For 18 films that contain aluminium, the table gives the band gap and mean nearest-neighbour distance as calculated with PBE in VASP 6.6.1.

| crystal | crystal structure | film | band gap (eV) | mean nearest-neighbour distance (Å) |
|---|---|---|---|---|
| Al3Ni(11-20) | R-3m | 4.3 Å | 0.00 | 2.5202 |
| Al5As4P(100) | Imm2 | 8.0 Å | 1.26 | 2.4169 |
| AlNi(001) | P2_13 | 4.6 Å | 0.00 | 2.3747 |
| Al4GaAs5(11-20) | R3m | 6.1 Å | 0.34 | 2.4674 |
| Al5AsP4(11-20) | R3m | 7.9 Å | 1.33 | 2.3580 |
| Al2SbAs(100) | P-4m2 | 6.4 Å | 0.00 | 2.5634 |
| Y3Al2(100) | P4_2/mnm | 12.4 Å | 0.00 | 2.9888 |
| AlNiPdBi(100) | Pmn2_1 | 12.5 Å | 0.00 | 2.5433 |
| Sc4AlInN6(010) | Pmmn | 9.4 Å | 1.17 | 2.0389 |
| TiAl2(001) | I4_1/amd | 6.0 Å | 0.00 | 2.7438 |
| AlFe(110) | CsCl type | 8.1 Å | 0.00 | 2.5044 |
| AlCuPt(010) | Ima2 | 13.1 Å | 0.00 | 2.4262 |
| Al3GaAs3P(11-20) | R3m | 4.0 Å | 1.91 | 2.3803 |
| Al4GaP5(100) | I-4m2 | 3.9 Å | 2.20 | 2.3014 |
| Al2CoPt2(010) | Imm2 | 3.7 Å | 0.00 | 2.4168 |
| Al3CuPt(11-20) | P3m1 | 4.2 Å | 0.00 | 2.5227 |
| Al2BN3(100) | Cmc2_1 | 8.9 Å | 2.73 | 1.6906 |
| Sr2AlAg3(110) | – | 8 Å, Al at the surface | 0.00 | 2.8506 |

Crystals with a larger mean nearest-neighbour distance tend to have a smaller band gap, although the trend is not strict. Al4GaAs5(11-20) departs from this trend: its mean nearest-neighbour distance is larger than that of AlNi(001) (2.4674 Å against 2.3747 Å), yet its band gap is larger (0.34 eV against 0.00 eV).

The largest mean nearest-neighbour distance belongs to Y3Al2(100), with 2.9888 Å. At the other end, the mean nearest-neighbour distance of Al2BN3(100) is smallest, with 1.6906 Å. Close agreement in mean nearest-neighbour distance, 2.4262 Å for AlCuPt(010) and 2.3803 Å for Al3GaAs3P(11-20), comes with a clear difference in band gap, 0.00 eV and 1.91 eV.